## Poisson's ratio, elastic constant C12, maximum zone-centre phonon frequency without LO shift and lattice parameter c for a set of crystals of space group R3c that contain oxygen

Below are 8 crystals of space group R3c that contain oxygen with their Poisson's ratio, elastic constant C12, maximum zone-centre phonon frequency without LO shift and lattice parameter c, all computed with rigid-ion Morse using LAMMPS.

| crystal | Poisson's ratio | C12 (GPa) | max. phonon at Γ, no LO shift (cm⁻¹) | c (Å) |
|---|---|---|---|---|
| ZrZnO3 | 0.268 | 114.26 | 866 | 14.45 |
| MnSnO3 | 0.270 | 104.62 | 799 | 14.18 |
| NiSnO3 | 0.273 | 118.69 | 797 | 14.20 |
| MgTiO3 | 0.274 | 127.00 | 822 | 13.63 |
| ZrMnO3 | 0.276 | 107.98 | 872 | 14.50 |
| ScAlO3 | 0.285 | 170.74 | 827 | 13.62 |
| MgSiO3 | 0.305 | 174.92 | 950 | 12.72 |
| ZnSiO3 | 0.326 | 166.59 | 936 | 12.92 |

- In this table, a higher Poisson's ratio usually comes with a higher elastic constant C12.
- Not every pair fits. Although the Poisson's ratio of ZrMnO3 is higher than that of NiSnO3 (0.276, 0.273), its elastic constant C12, 107.98 GPa, is lower than the 118.69 GPa of NiSnO3.
- No crystal in the table exceeds ZnSiO3 in Poisson's ratio (0.326), and none falls below ZrZnO3 (0.268).